For 7 crystals that contain lead, the effective electron mass and volume per atom were calculated with PBEsol, using SIESTA, and are collected in the table. The mean atomic mass is not a calculated result. It follows directly from the chemical formula.

<table>
<tr><th>crystal</th><th>structure</th><th>electron mass (mₑ)</th><th>volume per atom (Å³)</th><th>mean atomic mass (u)</th></tr>
<tr><td>Ca2PbO4</td><td>I4/mmm</td><td>0.412</td><td>15.295</td><td>50.2</td></tr>
<tr><td>Mg2PbS3</td><td>P-3m1</td><td>0.379</td><td>20.447</td><td>58.7</td></tr>
<tr><td>Zn2Hg2PbS5</td><td>Imm2</td><td>0.459</td><td>24.087</td><td>89.9</td></tr>
<tr><td>CdPb2SeS2</td><td>P-3m1</td><td>0.247</td><td>24.771</td><td>111.7</td></tr>
<tr><td>SnPb4Te4S</td><td>C2/m</td><td>0.120</td><td>31.725</td><td>149.0</td></tr>
<tr><td>Cs4CdPb3Br12</td><td>Im-3m</td><td>0.276</td><td>38.693</td><td>111.2</td></tr>
<tr><td>KPbBr3</td><td>cubic perovskite</td><td>0.187</td><td>40.548</td><td>97.2</td></tr>
</table>

Of the listed crystals, Zn2Hg2PbS5 has the largest effective electron mass, at 0.459 mₑ, and SnPb4Te4S the smallest, at 0.120 mₑ. Crystals with a larger effective electron mass mostly have a lower mean atomic mass. One exception is given by Zn2Hg2PbS5 and Ca2PbO4, with values of effective electron mass of 0.459 mₑ and 0.412 mₑ and values of mean atomic mass of 89.9 u and 50.2 u. Here the crystal with the larger effective electron mass, Zn2Hg2PbS5, has the higher mean atomic mass.